The volume per atom, basal-plane lattice thermal conductivity at 300 K and maximum zone-centre phonon frequency without LO shift given here for 13 crystals that contain aluminium are results of r2SCAN calculations carried out with the unnamed code.

```
crystal     structure  volume per atom (Å³)  basal-plane lattice thermal conductivity at 300 K (W/(m K))  max. phonon at Γ, no LO shift (cm⁻¹)
Al5InAs6         P3m1                 23.76                                                           42                                   387
Al2Ga3P5          R3m                 20.38                                                           56                                   472
Al3GaSb4          R3m                 29.32                                                           43                                   329
AlGaSbAs         P3m1                 25.90                                                           25                                   364
AlIn3Sb4         P3m1                 33.70                                                           13                                   308
Al4CdAs4Te        R3m                 24.87                                                           16                                   372
AlGa2In2P5      I-4m2                 22.39                                                           42                                   440
AlP          wurtzite                 20.56                                                           99                                   438
Al2In3Sb5       I-4m2                 32.79                                                           13                                   318
AlGaIn2Sb4        R3m                 32.12                                                           16                                   315
AlGaIn4As6       P3m1                 26.57                                                           18                                   359
AlGaIn2P4       P-4m2                 22.93                                                           43                                   430
Al2Se3         I4_1md                 27.86                                                            4                                   461
```

The maximum zone-centre phonon frequency without LO shift ranges from 308 cm⁻¹ for AlIn3Sb4 to 472 cm⁻¹ for Al2Ga3P5. Where the volume per atom is larger, the maximum zone-centre phonon frequency without LO shift is usually lower. Al2Se3 does not follow this tendency. Compared with Al5InAs6, it has the larger volume per atom (27.86 Å³ against 23.76 Å³), but the higher maximum zone-centre phonon frequency without LO shift (461 cm⁻¹ against 387 cm⁻¹). The 5 crystals that contain antimony have a mean maximum zone-centre phonon frequency without LO shift of 327 cm⁻¹, the others one of 420 cm⁻¹.